### Table of calculated band gaps: crystals of space group I-42d

Listed below are the band gaps of 6 crystals of space group I-42d, as calculated with WC in Quantum ESPRESSO. The calculations were carried out on structures that had already been relaxed with PBEsol. The column of mean atomic masses is given by the formula of each crystal rather than by the calculations.

```
crystal	mean atomic mass (u)	band gap (eV)
AlCuS2	38.66	1.67
AlCuSe2	62.12	0.87
NaGaSe2	62.66	1.68
CaLa2S4	63.73	1.92
CdGeAs2	83.72	0.00
AlCuTe2	86.43	1.12
```

The largest band gap in the table is found for CaLa2S4 (1.92 eV), and the smallest band gap for CdGeAs2 (0.00 eV). A clear correlation between mean atomic mass and band gap is not found in the present data. For AlCuSe2 and NaGaSe2, the mean atomic mass is almost identical (62.12 u against 62.66 u), whereas the band gap differs clearly (0.87 eV against 1.68 eV).